For 8 crystals of space group Imm2 that contain oxygen, the table lists bulk modulus and Young's modulus. These are calculated values, obtained with MACE-MPA-0 in MACE 0.3.16.

```
crystal,bulk modulus (GPa),Young's modulus (GPa)
EuGd2O3,77.6,84.4
LaYAl2O6,187.0,271.6
HfSiGeSnO8,195.2,246.1
Na2La2Sb2O,48.2,64.0
MgZn2CdGe2O8,142.2,141.9
Mg2ZnHgO4,121.8,128.9
Mg3CdSn2O8,127.8,145.2
Mg2ZnCdO4,143.7,176.3
```

The Young's modulus ranges from 64.0 GPa for Na2La2Sb2O up to 271.6 GPa for LaYAl2O6. There is a general tendency for the bulk modulus to be higher where the Young's modulus is higher. Take LaYAl2O6 and HfSiGeSnO8, which do not fit: the Young's modulus of LaYAl2O6 is higher (271.6 GPa, against 246.1 GPa for HfSiGeSnO8), whilst its bulk modulus is lower (187.0 GPa, against 195.2 GPa).